# Point defects in crystals that contain germanium: maximum shift of a host atom, defect formation energy, gap between filled and empty levels and outward shift of the neighbours

For 8 point defects in crystals that contain germanium, we calculated the maximum shift of a host atom, defect formation energy, gap between filled and empty levels and outward shift of the neighbours. The calculations used PBEsol and were carried out in GPAW.

<table>
<tr><th>crystal</th><th>crystal structure</th><th>defect</th><th>max. shift of a host atom (Å)</th><th>defect formation energy (eV)</th><th>gap between filled and empty levels (eV)</th><th>mean outward shift of neighbours (Å)</th></tr>
<tr><td>SiGe</td><td>R3m</td><td>Si-on-Ge antisite (site 3 of 5), cell of 30 atoms</td><td>0.0</td><td>0.0</td><td>0.457</td><td>0.0</td></tr>
<tr><td>Si7Ge5</td><td>P3m1</td><td>Ge-on-Si antisite (site 1 of 7), cell of 36 atoms</td><td>0.0</td><td>0.1</td><td>0.255</td><td>0.0</td></tr>
<tr><td>Si3Ge</td><td>P-4m2</td><td>Ge-on-Si antisite (next to 4 Si), cell of 32 atoms</td><td>0.0</td><td>0.1</td><td>0.276</td><td>0.0</td></tr>
<tr><td>SiGe5</td><td>P3m1</td><td>Ge-on-Si antisite, cell of 24 atoms</td><td>0.0</td><td>0.1</td><td>0.157</td><td>0.0</td></tr>
<tr><td>Ge</td><td>P6_3/mmc</td><td>Ge vacancy, +1.2% biaxial strain in the (0001) plane, cell of 35 atoms</td><td>0.5</td><td>2.3</td><td>0.000</td><td>-0.3</td></tr>
<tr><td>Si13Ge3</td><td>Cm</td><td>Ge vacancy (next to 3 Ge and 1 Si), cell of 31 atoms</td><td>0.4</td><td>2.5</td><td>0.000</td><td>-0.2</td></tr>
<tr><td>SiGe3</td><td>P-6m2</td><td>Ge vacancy (next to 1 Ge and 3 Si), cell of 31 atoms</td><td>0.4</td><td>3.0</td><td>0.000</td><td>-0.3</td></tr>
<tr><td>Si3Ge3N8</td><td>R-3m</td><td>Ge vacancy (4-fold site), cell of 27 atoms</td><td>0.2</td><td>8.2</td><td>0.000</td><td>0.2</td></tr>
</table>

As a rule, the defect formation energy is lower where the gap between filled and empty levels is larger.